The table below lists the elastic constant C44 and volume per atom of 10 crystals that contain tin, as calculated with PET-OMat-S in UPET 0.3.1.

| crystal | structure | C44 (GPa) | volume per atom (Å³) |
|---|---|---|---|
| SnPbTe2 | P4/mmm | 10 | 34.3 |
| Si3Ge2Sn5 | R3m | 24 | 28.8 |
| SiGe3Sn2 | P3m1 | 29 | 27.2 |
| YTiSn | P4/nmm | 36 | 24.2 |
| NbSnPbC | P3m1 | 25 | 21.7 |
| AgAuPdSn | P3m1 | 25 | 21.5 |
| CoCuAuSn | P3m1 | 33 | 17.5 |
| Ni3Sn2PCl | R3m | 30 | 16.8 |
| NiPd2Sn | P4/mmm | 67 | 15.4 |
| Mg2GeSnO6 | R3 | 68 | 10.7 |

- On the whole, the volume per atom is smaller where the elastic constant C44 is higher, though the tendency is not without exceptions.
- The tendency has exceptions. One is YTiSn, which has a higher elastic constant C44 than AgAuPdSn (36 GPa against 25 GPa) but a volume per atom of 24.2 Å³, larger than the 21.5 Å³ of AgAuPdSn.
- The largest volume per atom in the table belongs to SnPbTe2, at 34.3 Å³, and the smallest to Mg2GeSnO6, at 10.7 Å³.

Calculations of this kind do not show whether all of these crystals can actually be made, and some of them exist only on paper.